9 crystals that contain germanium, each with its mean nearest-neighbour distance, density, band gap and formation energy. The numbers come from my r2SCAN+rVV10 calculations in VASP.

<table>
<tr><th>crystal</th><th>mean nearest-neighbour distance (Å)</th><th>density (g/cm³)</th><th>band gap (eV)</th><th>formation energy (eV/atom)</th></tr>
<tr><td>Si4Ge2SnC3 (R3m)</td><td>2.08</td><td>4.6</td><td>0.000</td><td>0.108</td></tr>
<tr><td>Si4Ge4Pb3C3 (R3m)</td><td>2.23</td><td>6.6</td><td>0.000</td><td>0.498</td></tr>
<tr><td>InGe2SbS5 (R3m)</td><td>2.56</td><td>4.4</td><td>0.000</td><td>−0.395</td></tr>
<tr><td>Si2Ge11Sn3 (Pm)</td><td>2.47</td><td>5.1</td><td>0.000</td><td>0.072</td></tr>
<tr><td>InGeSbTe4 (R3m)</td><td>2.95</td><td>6.4</td><td>0.251</td><td>−0.190</td></tr>
<tr><td>SiGe3 (P3m1)</td><td>2.42</td><td>4.6</td><td>0.348</td><td>0.029</td></tr>
<tr><td>ScGeSbSe4 (R3m)</td><td>2.69</td><td>5.3</td><td>0.281</td><td>−0.823</td></tr>
<tr><td>Si2GeN4 (R3m)</td><td>1.85</td><td>5.0</td><td>3.111</td><td>−0.872</td></tr>
<tr><td>MgGeN2 (P3m1)</td><td>1.88</td><td>4.3</td><td>0.572</td><td>−0.594</td></tr>
</table>

A larger band gap tends to go with a lower formation energy, though not in every case. SiGe3 and InGe2SbS5 go against this. SiGe3 has the larger band gap (0.348 eV against 0.000 eV), yet its formation energy is higher: 0.029 eV/atom against −0.395 eV/atom.